### Exercise: effective hole mass and effective electron mass for a set of crystals of space group Cm

The effective hole mass and effective electron mass of 15 crystals of space group Cm appear in the table that follows. They come from calculations with LDA, carried out in SIESTA. The mean atomic mass listed here is fixed by the formula and is not part of the computed data.

| crystal | mean atomic mass (u) | hole mass (mₑ) | electron mass (mₑ) |
|---|---|---|---|
| ZrSiC2 | 35.83 | 0.74 | 2.38 |
| HfSiC2 | 57.65 | 0.74 | 0.64 |
| AlGaS3 | 38.58 | 0.94 | 0.52 |
| In2SiSnO7 | 44.40 | 2.39 | 0.28 |
| GaAlN2 | 31.18 | 0.61 | 0.26 |
| YGaN2 | 46.66 | 0.66 | 0.25 |
| AlGa4Sb2AsP2 | 68.63 | 0.13 | 0.21 |
| GaInSeS | 73.89 | 0.29 | 0.20 |
| Ga3Se2S | 66.53 | 0.23 | 0.12 |
| Mg2ZnCd3Te2Se4 | 85.19 | 0.29 | 0.11 |
| Ga3In3Se4S2 | 77.80 | 0.17 | 0.09 |
| Rb3Ge3I6BrCl2 | 92.43 | 0.05 | 0.08 |
| Ga4As3P | 66.83 | 0.13 | 0.06 |
| ZnCd3Se4 | 89.81 | 0.16 | 0.06 |
| Al2Ga2InAs5 | 68.28 | 0.13 | 0.05 |

Looking down the effective electron mass column, the values run from 0.05 mₑ for Al2Ga2InAs5 up to 2.38 mₑ for ZrSiC2. Crystals with a larger effective hole mass tend, on the whole, to have a larger effective electron mass as well. Compare Mg2ZnCd3Te2Se4 with AlGa4Sb2AsP2. The effective hole mass of Mg2ZnCd3Te2Se4 is larger (0.29 mₑ against 0.13 mₑ), while its effective electron mass is smaller (0.11 mₑ against 0.21 mₑ). The 3 crystals that contain silicon have a mean effective electron mass of 1.10 mₑ, while the others average 0.17 mₑ.